Each row of the table is one of 10 crystals of three elements, and the columns give its mean nearest-neighbour distance, maximum zone-centre phonon frequency without LO shift, elastic constant C33 and transverse speed of sound. The numbers were calculated in UPET 0.3.1 with PET-OMAD-S.

```json
[
  {"crystal": "AlWMo2 (P4_2/mmc)", "mean nearest-neighbour distance (Å)": 2.529, "max. phonon at Γ, no LO shift (cm⁻¹)": 350, "C33 (GPa)": 479, "transverse speed of sound (km/s)": 3.46},
  {"crystal": "HfTi2N3 (P-3m1)", "mean nearest-neighbour distance (Å)": 2.142, "max. phonon at Γ, no LO shift (cm⁻¹)": 589, "C33 (GPa)": 419, "transverse speed of sound (km/s)": 4.21},
  {"crystal": "Nb2WMo2 (R-3m)", "mean nearest-neighbour distance (Å)": 2.732, "max. phonon at Γ, no LO shift (cm⁻¹)": 237, "C33 (GPa)": 297, "transverse speed of sound (km/s)": 2.57},
  {"crystal": "LiGaO2 (R-3m)", "mean nearest-neighbour distance (Å)": 2.036, "max. phonon at Γ, no LO shift (cm⁻¹)": 567, "C33 (GPa)": 218, "transverse speed of sound (km/s)": 3.84},
  {"crystal": "NbAlC2 (P6_3mc)", "mean nearest-neighbour distance (Å)": 2.021, "max. phonon at Γ, no LO shift (cm⁻¹)": 780, "C33 (GPa)": 150, "transverse speed of sound (km/s)": 3.34},
  {"crystal": "CdPbSe2 (P4/mmm)", "mean nearest-neighbour distance (Å)": 2.942, "max. phonon at Γ, no LO shift (cm⁻¹)": 122, "C33 (GPa)": 121, "transverse speed of sound (km/s)": 1.80},
  {"crystal": "Cd2SnS3 (P-3m1)", "mean nearest-neighbour distance (Å)": 2.738, "max. phonon at Γ, no LO shift (cm⁻¹)": 243, "C33 (GPa)": 95, "transverse speed of sound (km/s)": 2.22},
  {"crystal": "Zn7Te6Se (R-3m)", "mean nearest-neighbour distance (Å)": 2.784, "max. phonon at Γ, no LO shift (cm⁻¹)": 153, "C33 (GPa)": 87, "transverse speed of sound (km/s)": 1.88},
  {"crystal": "InSbS2 (R-3m)", "mean nearest-neighbour distance (Å)": 2.829, "max. phonon at Γ, no LO shift (cm⁻¹)": 223, "C33 (GPa)": 56, "transverse speed of sound (km/s)": 1.81},
  {"crystal": "K3Cu3Sb2 (R-3m)", "mean nearest-neighbour distance (Å)": 2.899, "max. phonon at Γ, no LO shift (cm⁻¹)": 250, "C33 (GPa)": 41, "transverse speed of sound (km/s)": 1.55}
]
```

Across the table, a larger mean nearest-neighbour distance tends to go with a lower transverse speed of sound. HfTi2N3 and NbAlC2 are an example where the tendency fails: the mean nearest-neighbour distance of HfTi2N3 is larger (2.142 Å against 2.021 Å), and still its transverse speed of sound, 4.21 km/s, is higher than the 3.34 km/s found for NbAlC2. HfTi2N3 has the highest transverse speed of sound in the table, at 4.21 km/s. The lowest transverse speed of sound belongs to K3Cu3Sb2, at 1.55 km/s.